**Calculated densities of states near the Fermi level of crystals that contain zirconium**

The following table covers 14 crystals that contain zirconium. The densities of states near the Fermi level given there were calculated in Quantum ESPRESSO with PBE. The column for mean atomic mass requires no calculation, since it follows from the formula.

| crystal | structure | mean atomic mass (u) | DOS within 0.2 eV of the Fermi level (states/eV per atom) |
|---|---|---|---|
| Zr2Ti3N5 | R-3m | 39.61 | 0.409 |
| ZrVN2 | Pmmn | 42.55 | 0.523 |
| ZrCrN2 | P-6m2 | 42.81 | 0.452 |
| ZrVN | Pmn2_1 | 52.06 | 0.623 |
| Zr2HfTi2N5 | I4/mmm | 52.67 | 0.413 |
| ZrRuSi2 | P4/mmm | 62.12 | 0.543 |
| ZrHf2Cr2N5 | I4/mmm | 62.22 | 0.378 |
| ZrHf2Nb2N5 | I4mm | 70.41 | 0.353 |
| ZrCo | CsCl type | 75.08 | 0.926 |
| Zr3VRu3Si2 | P-62m | 76.00 | 0.668 |
| Zr2Hf3C2N3 | R3m | 78.40 | 0.239 |
| ZrWS2 | Pmm2 | 84.80 | 0.547 |
| ZrTa4C5 | R-3m | 87.51 | 0.282 |
| ZrPt | Cmcm | 143.15 | 0.464 |

The density of states near the Fermi level ranges from 0.239 states/eV per atom for Zr2Hf3C2N3 to 0.926 states/eV per atom for ZrCo. The density of states near the Fermi level does not follow the mean atomic mass in any clear way here. Taking separately the 4 crystals that contain hafnium, I find a mean density of states near the Fermi level of 0.346 states/eV per atom, compared with 0.544 states/eV per atom for the other crystals.